# Calculated change in volume per atom and distance to the site's neighbours of point defects in crystals that contain cadmium

Runs with SevenNet-l3i5 in SevenNet give the change in volume per atom and distance to the site's neighbours of 7 point defects in crystals that contain cadmium shown below.

\begin{tabular}{lrrrr}
\hline
crystal & crystal structure & defect & change in volume (\%) & mean distance to neighbours (Å) \\
\hline
MgZn4CdO6 & Pmm2 & Mn-doped, cell of 24 atoms & 1.065 & 2.0705 \\
Mg2Zn3CdS6 & P3m1 & Cu-doped, cell of 36 atoms & -1.274 & 2.3289 \\
Zn4CdTeS4 & R3m & Ga-doped, cell of 30 atoms & 0.562 & 2.4861 \\
CdSe & wurtzite & 12.5\% Nb & -0.152 & 2.5673 \\
MgCd5Te3Se3 & P3m1 & As-doped, cell of 36 atoms & -1.060 & 2.5922 \\
CdCu2SnSe4 & I-42m & Sb-doped, cell of 32 atoms & 0.334 & 2.6793 \\
CdS2 & Pa-3 & Br-doped, cell of 24 atoms & 2.105 & 2.7788 \\
\hline
\end{tabular}

The change in volume per atom is largest for Br-doped CdS2, at 2.105 %, and smallest for Cu-doped Mg2Zn3CdS6, at -1.274 %. Knowing the distance to the site's neighbours of a crystal here says little about its change in volume per atom. Of the crystals listed, 3 contain magnesium. Their mean change in volume per atom is -0.423 %, that of the others 0.712 %.